We used GPAW with PBEsol to calculate the formation energies of 9 crystals that contain antimony. The table shows what came out. The mean atomic mass column is simply worked out from each formula.

```
crystal          structure  formation energy (eV/atom)  mean atomic mass (u)
MgSb2O6            P-42_1m                       -1.71                  40.4
In3Sb2N               P3m1                        0.26                 100.3
TaInBiSbO8              Cm                       -1.81                  62.9
CdSiSbAs        I2_12_12_1                        0.02                  84.3
In8Sb3As2P3             Pm                       -0.13                  95.4
Al2GaIn3Sb3As3        Pmm2                       -0.16                  88.2
Al2InBSb2P2           Pmm2                        0.00                  60.6
AgSbAsI             Pmc2_1                        0.18                 107.9
CdPbSbP                R3m                        0.20                 118.1
```

When we compare the formation energy with the mean atomic mass, we see that a higher formation energy usually comes with a higher mean atomic mass. One case that goes against this is CdSiSbAs compared with In8Sb3As2P3. With a formation energy of 0.02 eV/atom against -0.13 eV/atom, CdSiSbAs has the higher formation energy, but its mean atomic mass of 84.3 u is lower than the 95.4 u of In8Sb3As2P3.

The same thing happens with Al2InBSb2P2 and Al2GaIn3Sb3As3. Even though Al2InBSb2P2 has the higher formation energy, at 0.00 eV/atom versus -0.16 eV/atom, its mean atomic mass is lower: 60.6 u for Al2InBSb2P2 and 88.2 u for Al2GaIn3Sb3As3. Of all the crystals in the table, In3Sb2N has the highest formation energy (0.26 eV/atom) and TaInBiSbO8 the lowest (-1.81 eV/atom).